## The volume per atom and minimum direct gap of crystals of space group P4/mmm from calculation

The table below lists the volume per atom and minimum direct gap of 10 crystals of space group P4/mmm, all calculated with r2SCAN in VASP.

| crystal | volume per atom (Å³) | minimum direct gap (eV) |
|---|---|---|
| Li2BrCl | 18.65 | 6.47 |
| CsN3 | 22.80 | 4.37 |
| Sr2ZrPbO6 | 14.79 | 2.46 |
| Ba3Hf2TiO9 | 13.91 | 2.41 |
| Cs2PtCl4 | 37.16 | 2.35 |
| WTeO6 | 13.49 | 1.98 |
| HfPbSO2 | 17.23 | 1.83 |
| Ca2ScNbO6 | 12.92 | 1.76 |
| Mg2ZrHfO6 | 13.39 | 1.76 |
| Sc3GaN4 | 11.04 | 0.64 |

Cs2PtCl4 stands out with the largest volume per atom in the table (37.16 Å³), while the smallest volume per atom belongs to Sc3GaN4 (11.04 Å³). As a rule, though not without exceptions, the crystals whose minimum direct gap is larger also have a larger volume per atom.

Look at Li2BrCl and Cs2PtCl4 to see that the rule is not strict: Li2BrCl has a larger minimum direct gap (6.47 eV against 2.35 eV), but a smaller volume per atom (18.65 Å³ against 37.16 Å³). Averaged over the 6 crystals that contain oxygen, the volume per atom is 14.29 Å³. For the remaining crystals the average is 22.41 Å³.